For 14 crystals that contain chlorine, the table gives the band gap, longitudinal speed of sound and shear modulus as calculated with PBEsol in Quantum ESPRESSO. The mean atomic mass is not a calculated result but follows from the formula. The PBEsol band gaps should be read as underestimates, since they are usually smaller than measured.

\begin{tabular}{lrrrr}
\hline
crystal & band gap (eV) & longitudinal speed of sound (km/s) & mean atomic mass (u) & shear modulus (GPa) \\
\hline
MgCl2 (Pnnm) & 4.796 & 5.2 & 31.74 & 22.2 \\
CsKHCl (P4mm) & 2.874 & 2.9 & 52.12 & 6.3 \\
K3NaCl4 (Pm-3m) & 4.805 & 4.1 & 35.26 & 10.9 \\
RbAgCl2 (P4/mmm) & 1.325 & 3.2 & 66.06 & 10.1 \\
Rb3AgCl4 (Pm-3m) & 1.810 & 3.1 & 63.26 & 9.2 \\
K4H3Cl (Pm-3m) & 3.220 & 4.4 & 24.36 & 10.8 \\
CsPbCl3 (cubic perovskite) & 1.813 & 3.0 & 89.29 & 10.1 \\
AgCl (wurtzite) & 1.050 & 3.0 & 71.66 & 2.4 \\
Cu4BrCl3 (P-43m) & 0.527 & 4.0 & 55.05 & 11.1 \\
KNa3Cl4 (Pm-3m) & 4.737 & 4.4 & 31.23 & 13.1 \\
Rb4Br3Cl (Pm-3m) & 4.356 & 2.7 & 77.13 & 7.2 \\
Cs4I3Cl (Im-3m) & 3.965 & 2.3 & 118.47 & 8.3 \\
Ca3AsCl3 (Pm-3m) & 1.661 & 5.3 & 43.07 & 27.3 \\
BaCl2 (fluorite) & 5.501 & 3.7 & 69.41 & 13.1 \\
\hline
\end{tabular}

The longitudinal speed of sound ranges from 2.3 km/s for Cs4I3Cl to 5.3 km/s for Ca3AsCl3. Crystals with a higher longitudinal speed of sound mostly have a higher shear modulus as well. Not all crystals follow this. K4H3Cl has a higher longitudinal speed of sound than BaCl2 (4.4 km/s against 3.7 km/s) but a lower shear modulus (10.8 GPa against 13.1 GPa). AgCl also deviates. Its longitudinal speed of sound of 3.0 km/s is higher than the 2.3 km/s of Cs4I3Cl, but its shear modulus of 2.4 GPa is lower than the 8.3 GPa of Cs4I3Cl. Crystals that contain caesium (3 in the table) average 2.7 km/s in longitudinal speed of sound, the rest 3.9 km/s.